With PBE in SIESTA, we calculate the band gap, electron affinity and ionisation energy of 6 films with (100) faces and list them below. LDA supplies the relaxed structures on which these calculations rest.

| crystal | crystal structure | film | band gap (eV) | electron affinity (eV) | ionisation energy (eV) |
|---|---|---|---|---|---|
| LiAgS(100) | Cmcm | 6.8 Å | 2.117 | 2.7 | 4.85 |
| Ga2O3(100) | C2/m | 5.9 Å | 2.374 | 4.6 | 6.94 |
| SnPb4Se5(100) | I4/mmm | 8.5 Å | 0.781 | 3.5 | 4.32 |
| CsPbBr3(100) | I4/mcm | 11.9 Å | 2.215 | 3.3 | 5.47 |
| ZrTiO4(100) | P2_1 | 9.7 Å | 2.563 | 4.4 | 7.01 |
| B3SbAs2(100) | Imm2 | 3.5 Å | 1.104 | 4.0 | 5.09 |

On the whole, the crystals with the larger electron affinity also have the higher ionisation energy. Ga2O3(100) and ZrTiO4(100) break the tendency. The electron affinity is larger for Ga2O3(100) (4.6 eV, against 4.4 eV), while the ionisation energy is lower for Ga2O3(100) (6.94 eV, against 7.01 eV). Of all entries, Ga2O3(100) shows the largest electron affinity (4.6 eV), while LiAgS(100) shows the smallest electron affinity (2.7 eV).